Band gap and effective hole mass calculated for crystals that contain hydrogen

The following table contains band gap and effective hole mass for 7 crystals that contain hydrogen. The values were calculated with GPAW at the LDA level. All crystal structures had first been relaxed with PBE+D3(BJ) before the values were calculated. Mean atomic masses are obtained from the formulas alone and were not calculated.

```
crystal,structure,band gap (eV),hole mass (mₑ),mean atomic mass (u)
LiPH2O2,C2/m,4.83,3.221,12.0
AlHO2,Cmc2_1,5.28,1.202,15.0
Mg4H2O5,P-3m1,4.33,1.057,16.3
MgCdH4O4,C2/m,2.25,1.154,20.5
AgPH2O2,C2/m,1.90,1.159,28.8
LuCuH2F2,R3m,1.19,0.792,46.4
LuAgH2F2,R3m,1.73,0.498,53.8
```

The band gap ranges from 1.19 eV for LuCuH2F2 to 5.28 eV for AlHO2. Where the band gap is larger, the mean atomic mass is, as a rule, lower. An exception is formed by AlHO2 and LiPH2O2: the band gap of AlHO2 (5.28 eV) is larger than that of LiPH2O2 (4.83 eV), yet its mean atomic mass (15.0 u) is higher than that of LiPH2O2 (12.0 u).